Crystals of space group P-4m2: lattice parameter a and band gap

The table below lists lattice parameter a and band gap for 9 crystals of space group P-4m2. All values are calculated, using r2SCAN+SOC in the unnamed plane-wave code.

\begin{tabular}{lrr}
\hline
crystal & a (Å) & band gap (eV) \\
\hline
NbAl2W5 & 5.016 & 0.00 \\
RhIrMo6 & 4.958 & 0.00 \\
TaAl2W5 & 5.006 & 0.00 \\
ZnCdTe2 & 4.462 & 1.08 \\
Sc3AgAs2Se2 & 4.317 & 1.32 \\
Al3AgAs2Se2 & 3.991 & 1.60 \\
Hf3TiO8 & 3.529 & 2.72 \\
Hf3SnO8 & 3.570 & 3.26 \\
ZrHf3O8 & 3.582 & 4.95 \\
\hline
\end{tabular}

If you sort by band gap, the lattice parameter a mostly drops as you go. A larger band gap tends to mean a smaller lattice parameter a. Hf3TiO8 and ZrHf3O8 are a counterexample. With 4.95 eV against 2.72 eV, ZrHf3O8 has the larger band gap. But its lattice parameter a is larger: 3.582 Å, against 3.529 Å for Hf3TiO8.